# Densities of crystals that contain copper

I calculated the densities of 10 crystals that contain copper with PET-MAD-S 1.6. The program used was UPET. The results are collected in the table. The mean atomic mass column was not calculated. It comes from the formula of each crystal.

```
crystal,structure,mean atomic mass (u),density (g/cm³)
CuSi2N3,Cmc2_1,27,4.3
Na2CuCl3,P-3m1,36,3.0
Al3Cu,C2/m,36,4.1
Al3Cu2,C2/m,42,5.0
Cu3N,ReO3 type,51,6.3
K2CuAs,Cmcm,54,3.2
CoNi4Cu5,P-6m2,61,9.4
NiCu4,C2/m,63,9.3
GaCuSe2,P-4m2,73,5.5
Cu2Te,F-43m,85,7.7
```

The highest density in the table belongs to CoNi4Cu5 (9.4 g/cm³). The lowest density belongs to Na2CuCl3 (3.0 g/cm³). Crystals with a higher density tend to have a higher mean atomic mass as well. This is a general trend and not a strict rule. The trend does not hold for CuSi2N3 and K2CuAs. CuSi2N3 has a density of 4.3 g/cm³, while K2CuAs has 3.2 g/cm³. However, CuSi2N3 has a mean atomic mass of 27 u, which is lower than the 54 u of K2CuAs. The atoms of K2CuAs are heavier, but K2CuAs is still less dense than CuSi2N3. The reason is that its atoms take up more room. The volume per atom is 27.75 Å³ for K2CuAs and 10.44 Å³ for CuSi2N3. Density is mean atomic mass divided by volume per atom, so the larger volume decides it.